Computed energy above the bulk and layer spacing of sheets that contain bismuth

Below are 13 sheets that contain bismuth. For each, the energy above the bulk and layer spacing were calculated with PET-MAD-S 1.6+D3(BJ), using UPET.

```
crystal,form,energy above the bulk (J/m²),layer spacing (Å)
ZnBi2Se4,2 layers,0.38,12.7629
BiTeI,3 layers,0.30,6.9967
BiSbSe3,2 layers,0.37,9.6200
Bi3SbTe6,3 layers,0.34,10.5770
BiSbS2I2,2 layers,0.51,10.2056
BiSbTe2S,2 layers,0.39,10.0174
GeSnBi4Se8,2 layers,0.37,13.4132
AgBiP2Se6,4 layers,0.32,6.6861
BiI3,2 layers,0.19,6.9406
GeBiTe3,3 layers,0.31,7.2874
InBiSe3,3 layers,0.40,9.4529
BiSb3Te2Se4,3 layers,0.33,9.8289
BiIO,2 layers,0.28,9.0793
```

Among these crystals, the layer spacing of GeSnBi4Se8 is largest, namely 13.4132 Å. That of AgBiP2Se6 is smallest, namely 6.6861 Å. Crystals with a larger layer spacing tend to have a higher energy above the bulk as well. The rule is not strict. Compare Bi3SbTe6 and InBiSe3. The layer spacing of Bi3SbTe6 is larger, at 10.5770 Å against 9.4529 Å. Yet its energy above the bulk is lower: 0.34 J/m² against 0.40 J/m².